For 13 crystals that contain indium, I calculated the elastic constant C12, volume per atom and elastic constant C11 with MACE-MPA-0 in MACE 0.3.16, and the results are in the table below. Keep in mind that the mean atomic mass comes from the formula, not from the calculations.

| crystal | mean atomic mass (u) | C12 (GPa) | volume per atom (Å³) | C11 (GPa) |
|---|---|---|---|---|
| ZnIn5 (R32) | 107 | 40.50 | 25.49 | 40 |
| InCoCu (P6_3/mmc) | 79 | 136.44 | 14.56 | 183 |
| ScInO3 (cubic perovskite) | 42 | 53.99 | 13.72 | 255 |
| Al8InPb3 (P-3m1) | 79 | 40.58 | 22.25 | 52 |
| InCu2Ag (F-43m) | 87 | 104.24 | 16.01 | 96 |
| GaIn2Sb2As (P3m1) | 103 | 32.08 | 31.92 | 80 |
| RbInS2 (I4/mcm) | 66 | 11.95 | 28.91 | 38 |
| AlInIr6 (P4/mmm) | 162 | 222.23 | 15.12 | 358 |
| In3Au2 (P-3m1) | 148 | 44.96 | 23.99 | 65 |
| Ga4InAuSe8 (F-43m) | 87 | 65.65 | 23.95 | 59 |
| In2SbAs (P-4m2) | 107 | 22.95 | 32.84 | 76 |
| AlIn (CsCl type) | 71 | 47.34 | 21.89 | 22 |
| Sc2GaInSe6 (R3) | 75 | 51.41 | 24.41 | 89 |

Where the elastic constant C12 is higher, the elastic constant C11 tends to be higher too. AlIn doesn't follow this. Its elastic constant C12 is higher than that of In2SbAs (47.34 GPa against 22.95 GPa), yet its elastic constant C11, 22 GPa, is lower than the 76 GPa of In2SbAs.

Ga4InAuSe8 and GaIn2Sb2As are another exception: Ga4InAuSe8 has the higher elastic constant C12 (65.65 GPa against 32.08 GPa), yet its elastic constant C11 is lower than that of GaIn2Sb2As (59 GPa against 80 GPa). Of all the crystals here, AlInIr6 has the highest elastic constant C11 (358 GPa) and AlIn the lowest (22 GPa).

One caveat: calculations like these can't show that every crystal here can be made, and some exist only on paper.